A survey of films that contain aluminium by calculated band gap and ionisation energy

The table below collects the calculated band gap and ionisation energy of 12 films that contain aluminium, obtained with PBE+D3(BJ) in Quantum ESPRESSO. The crystal structures had been relaxed with PBE before these calculations.

| crystal | crystal structure | film | band gap (eV) | ionisation energy (eV) |
|---|---|---|---|---|
| Al2O3(0001) | R-3c | 8.7 Å | 4.672 | 6.50 |
| AlGa2SbPN(010) | – | 7 Å, Sb at the surface | 1.500 | 5.12 |
| AlB2N3(100) | I-4m2 | 8.2 Å | 1.577 | 5.44 |
| Al4AsP3(11-20) | R3m | 7.9 Å | 1.322 | 5.63 |
| AlGaPN(11-20) | P3m1 | 7.0 Å | 1.463 | 5.25 |
| Al5As3P2(11-20) | R3m | 8.0 Å | 1.240 | 5.49 |
| Al2Ga2BiSbP2(11-20) | – | 8 Å, Bi at the surface | 1.073 | 4.76 |
| AlPO4(001) | P2_1 | 9.0 Å | 3.733 | 7.82 |
| Al3As2P(11-20) | P3m1 | 8.0 Å | 1.222 | 5.47 |
| Al2Ga2SbP2N(11-20) | – | 8 Å, N at the surface | 1.296 | 5.24 |
| AlGaSbP(11-20) | – | 8 Å, Sb at the surface | 1.191 | 5.06 |
| AlGa2P2N(010) | – | 7 Å, P at the surface | 1.741 | 5.53 |

Broadly, the ionisation energy and the band gap move in the same direction: the higher the one, the larger the other, with some exceptions. For Al5As3P2(11-20), the ionisation energy of 5.49 eV exceeds the 5.12 eV of AlGa2SbPN(010), yet its band gap is smaller, 1.240 eV against 1.500 eV, contrary to the trend. Across the table, the band gap is largest for Al2O3(0001) (4.672 eV) and smallest for Al2Ga2BiSbP2(11-20) (1.073 eV).